Calculations with PET-OMat-S+D3(BJ), carried out in UPET 0.3.1, provided the energy above the bulk and mean nearest-neighbour distance of the 12 sheets that contain sulfur given in the table.

\begin{tabular}{lrrr}
\hline
crystal & form & energy above the bulk (J/m²) & mean nearest-neighbour distance (Å) \\
\hline
MoS2 & 2 layers & 0.499 & 2.3984 \\
Mo2SeS3 & 3 layers & 0.527 & 2.4186 \\
Pt3Se5S & 2 layers & 0.723 & 2.4697 \\
Sn2SeS3 & 2 layers & 0.341 & 2.6045 \\
Cu2SO4 & single layer & 0.613 & 1.5977 \\
AlInS3 & single layer & 0.326 & 2.4034 \\
Al2Cu2Bi2S3Cl8 & single layer & 0.235 & 2.2334 \\
Mo3SeS5 & 2 layers & 0.521 & 2.4105 \\
In6TeSe4S & single layer & 0.516 & 2.6817 \\
Bi2S3 & single layer & 0.318 & 2.7788 \\
In6Se5S & single layer & 0.306 & 2.6244 \\
Hf2SnSe3S3 & single layer & 0.372 & 2.5940 \\
\hline
\end{tabular}

The highest energy above the bulk in the table is found for Pt3Se5S, at 0.723 J/m², and the lowest for Al2Cu2Bi2S3Cl8, at 0.235 J/m². The energy above the bulk does not follow the mean nearest-neighbour distance in any clear way for these crystals. The mean nearest-neighbour distance of Mo2SeS3 is 2.4186 Å, close to the 2.4034 Å of AlInS3, whereas the energy above the bulk is 0.527 J/m² for Mo2SeS3 and 0.326 J/m² for AlInS3.